## Results for crystals of three elements: net spin moment per atom and degree of spin polarisation near the Fermi level

Below are 10 crystals of three elements with their net spin moment per atom and degree of spin polarisation near the Fermi level. All values were calculated with r2SCAN using VASP. These calculations start from structures that were relaxed with PBE beforehand.

| crystal | net moment per atom (μB) | degree of spin polarisation (%) |
|---|---|---|
| Fe6SiGe (P4/mmm) | 1.907 | 1.7 |
| TiAl4W (F222) | 0.235 | 5.1 |
| CaCo2As2 (I4/mmm) | 0.340 | 12.3 |
| Fe5Pt2Os (Cmmm) | 1.938 | 23.7 |
| Fe2Ni3Pt3 (P-4m2) | 1.286 | 48.7 |
| Fe5Co4Ni (P4/mmm) | 2.298 | 58.7 |
| Fe2Ni3Pt2 (I4/mmm) | 1.274 | 66.6 |
| SmZn2Pd2 (I4/mmm) | 1.203 | 68.2 |
| CrCd2O4 (I4/mmm) | 0.286 | 99.5 |
| LaMnO3 (cubic perovskite) | 0.800 | 99.8 |

Knowing the degree of spin polarisation near the Fermi level of a crystal here doesn't tell you much about its net spin moment per atom. The 5 crystals that contain iron have a mean net spin moment per atom of 1.741 μB, the others one of 0.573 μB. Among these, Fe5Co4Ni has the largest net spin moment per atom (2.298 μB) and TiAl4W has the smallest net spin moment per atom (0.235 μB).